# Density and band gap for a set of crystals that contain oxygen

For 9 crystals that contain oxygen, the density and band gap were calculated with PBE in Quantum ESPRESSO 7.5, and the results are collected in the table.

```
crystal,structure,density (g/cm³),band gap (eV)
Al4AsP3O16,I-4,2.267,4.854
SrCaFe2O6,P4/mmm,5.034,0.000
Ba2CaTi3O9,P4/mmm,5.287,1.781
InNiO3,P6_3/mmc,6.459,0.000
Zr3HfO8,I-42m,6.987,4.173
TiBiO3,R3m,7.840,0.000
ZrHfO4,R-3m,8.377,3.459
TiSnPb2O6,I4/m,8.512,2.233
ZrFePb2O6,Fm-3m,8.600,0.000
```

The density does not follow the band gap in any clear way for these crystals.